For 12 films with (10-11) faces, density of states near the Fermi level and work function were calculated with HSE06 in the unnamed plane-wave code and are given in the table. These calculations used structures relaxed previously with PBEsol.

| crystal | film | DOS within 0.2 eV of the Fermi level (states/eV per atom) | work function (eV) |
|---|---|---|---|
| Zr2TaB6(10-11) | 13 Å, Ta at the surface | 0.12 | 4.5 |
| HfB2(10-11) | 15 Å, Hf at the surface | 0.14 | 4.3 |
| Mg3Sc2B10(10-11) | 11 Å, Sc at the surface | 0.15 | 3.7 |
| Zr2TiB6(10-11) | 13 Å, Ti at the surface | 0.17 | 4.7 |
| TiVB4(10-11) | 8 Å, Ti at the surface | 0.17 | 4.4 |
| MgB2(10-11) | 11 Å, Mg at the surface | 0.19 | 3.4 |
| Mo10S2O13(10-11) | 10 Å, S at the surface | 0.20 | 5.8 |
| Mo2O3(10-11) | 10 Å, O at the surface | 0.23 | 3.8 |
| Ta18Al19Si2(10-11) | 13 Å, Si at the surface | 0.44 | 3.9 |
| Ta6Al7(10-11) | 13 Å, Al at the surface | 0.47 | 4.0 |
| Cd2Ag4Pd21(10-11) | 11 Å, Cd at the surface | 0.78 | 4.7 |
| Ag2Pd7(10-11) | 11 Å, Ag at the surface | 0.79 | 4.7 |

In density of states near the Fermi level, the table spanned 0.12 states/eV per atom (Zr2TaB6(10-11)) to 0.79 states/eV per atom (Ag2Pd7(10-11)). The density of states near the Fermi level and the work function did not follow each other in any clear way here.